Computed maximum atomic spin moment, outward shift of the neighbours and maximum gap near the Fermi level of scandium vacancies in crystals that contain oxygen

I calculated the maximum atomic spin moment, outward shift of the neighbours and maximum gap near the Fermi level of 7 scandium vacancies in crystals that contain oxygen with PBEsol in Quantum ESPRESSO 7.5. The results are in the table.

```
crystal    crystal structure                                      defect  max. spin moment of an atom (μB)  mean outward shift of neighbours (Å)  max. gap near the Fermi level (eV)
Sc2CdO4               spinel                Sc vacancy, cell of 27 atoms                             0.419                                  0.26                                 2.6
ScInO3                   R-3                Sc vacancy, cell of 39 atoms                             0.409                                  0.21                                 3.0
Sc2AlInO6                 R3  Sc vacancy (site 1 of 2), cell of 39 atoms                             0.430                                  0.19                                 3.4
Sc2SnPbO6                 R3  Sc vacancy (site 2 of 2), cell of 29 atoms                             0.097                                  0.24                                 1.2
Sc2AlGaO6                 R3  Sc vacancy (site 1 of 2), cell of 39 atoms                             0.346                                  0.18                                 4.3
Sc2SO2              P6_3/mmc                Sc vacancy, cell of 29 atoms                             0.148                                  0.19                                 2.0
ScGaO3                   R3c                Sc vacancy, cell of 39 atoms                             0.420                                  0.18                                 3.5
```

In most cases, the crystal with the larger maximum gap near the Fermi level has the smaller outward shift of the neighbours. An exception is the Sc vacancy in ScInO3: its maximum gap near the Fermi level is larger than that of the Sc vacancy in Sc2SO2 (3.0 eV against 2.0 eV), yet its outward shift of the neighbours is larger (0.21 Å against 0.19 Å).